We calculated the band gap, mean nearest-neighbour distance and density of 13 crystals of space group R3m. The method was TPSS, and the program was VASP. The mean atomic mass in the table comes from the formula alone. No calculation was needed for it.

```
crystal  mean atomic mass (u)  band gap (eV)  mean nearest-neighbour distance (Å)  density (g/cm³)
ZrHf2CN                  94.8          0.000                                 2.24           10.729
RuSnAs2                  92.4          0.000                                 2.46            6.288
GaInSb2                 107.0          0.000                                 2.72            5.444
B2SbN                    39.3          0.000                                 1.79            5.373
GaInAs2                  83.6          0.000                                 2.52            5.286
InAlSb2                  96.3          0.471                                 2.73            4.887
SiGeSn2                  84.5          0.000                                 2.61            4.885
GaInP2                   61.6          0.707                                 2.42            4.370
AlBAs2                   46.9          0.595                                 2.20            4.196
AlInP2                   50.9          1.432                                 2.42            3.627
Si3Sn                    50.7          0.182                                 2.42            3.540
TiSiC2                   25.0          1.268                                 1.93            3.518
Si3Ge                    39.2          0.570                                 2.37            3.100
```

The 3 crystals that contain aluminium have a mean band gap of 0.833 eV. For the others, the mean is 0.273 eV. The density generally decreases with increasing band gap. This holds for most, though not necessarily all, of the crystals. The trend does not hold for GaInP2 and Si3Sn. GaInP2 has a larger band gap than Si3Sn (0.707 eV and 0.182 eV). Its density of 4.370 g/cm³ is still higher than the 3.540 g/cm³ of Si3Sn.